For 18 crystals that contain tin, the band gaps were calculated with PBE in Quantum ESPRESSO 7.5 and are given in the table. Structures had been relaxed with LDA before these calculations. The formula alone determines the mean atomic mass given in the table.

| crystal | structure | mean atomic mass (u) | band gap (eV) |
|---|---|---|---|
| Si3SnO8 | P3m1 | 28 | 3.4 |
| Li2MoSnO6 | R-3 | 32 | 2.5 |
| SnAs2O7 | P2_1/c | 38 | 2.2 |
| CaSnO3 | Pnma | 41 | 2.9 |
| MgZnSn2O6 | R3 | 42 | 2.2 |
| GeSnO4 | Pmn2_1 | 43 | 1.4 |
| Ca2HfSnO6 | P2_1/c | 47 | 4.7 |
| Ba2TiSnO6 | P4/mmm | 54 | 2.0 |
| ScTaSn2O6 | P4/mmm | 56 | 1.6 |
| NaSnP | P6_3mc | 58 | 0.6 |
| Ru2SnPbO6 | P4/mmm | 62 | 0.0 |
| TiSnPb2O6 | P4mm | 68 | 2.4 |
| Ge9Sn | R3m | 77 | 0.0 |
| Cu3Ag3Sn2 | Pm | 94 | 0.0 |
| ZrHfNi2Sn2 | R3m | 104 | 0.5 |
| Ba6PtSnO2 | P4/mmm | 117 | 0.0 |
| AuPdSn8 | C222 | 125 | 0.0 |
| AgAu2Sn | P-6m2 | 155 | 0.0 |

The 12 crystals that contain oxygen have a mean band gap of 2.1 eV, the others one of 0.2 eV. As a rule, a larger band gap goes with a lower mean atomic mass, though not in every case. TiSnPb2O6 and GeSnO4 do not fit. The band gap is larger for TiSnPb2O6 (2.4 eV against 1.4 eV), while the mean atomic mass of TiSnPb2O6 is higher (68 u against 43 u).